# Computed volume per atom, Debye temperature and Young's modulus for a set of crystals of space group P-6m2

This table contains 15 crystals of space group P-6m2. Their volume per atom, Debye temperature and Young's modulus were not taken from experiment but calculated with PET-MAD-S 1.6 in UPET 0.3.1.

| crystal | volume per atom (Å³) | elastic Debye temperature (K) | Young's modulus (GPa) |
|---|---|---|---|
| TaNbVN3 | 10.13 | 724.8 | 543 |
| NbMo2N3 | 10.28 | 689.0 | 451 |
| HfMo3N4 | 10.34 | 563.3 | 366 |
| Ta2WCN2 | 10.82 | 519.7 | 448 |
| Hf2TaNbN4 | 11.01 | 555.3 | 439 |
| ZrHf3Nb4N8 | 11.12 | 613.1 | 431 |
| NbVCN | 11.71 | 530.3 | 210 |
| ScV2N2Cl | 12.23 | 631.7 | 230 |
| RhRu3 | 13.56 | 464.9 | 355 |
| TiAl2Cu | 14.72 | 473.6 | 145 |
| ZrTi7S8 | 15.34 | 547.5 | 194 |
| W2SiGe | 15.39 | 445.1 | 351 |
| Hf3TiAl2C2 | 15.75 | 470.9 | 264 |
| TaMo3As4 | 16.50 | 458.7 | 295 |
| BaAlSn | 32.49 | 245.2 | 67 |

Among the listed crystals, the volume per atom of BaAlSn is largest and that of TaNbVN3 is smallest, with 32.49 Å³ and 10.13 Å³ respectively. For most crystals in the table, a higher Debye temperature is accompanied by a smaller volume per atom. An exception to this tendency is ScV2N2Cl: its Debye temperature is higher than that of Ta2WCN2 (631.7 K against 519.7 K), yet its volume per atom is larger (12.23 Å³ against 10.82 Å³). The average volume per atom differs between the 3 crystals that contain aluminium (20.99 Å³) and the rest of the table (12.37 Å³).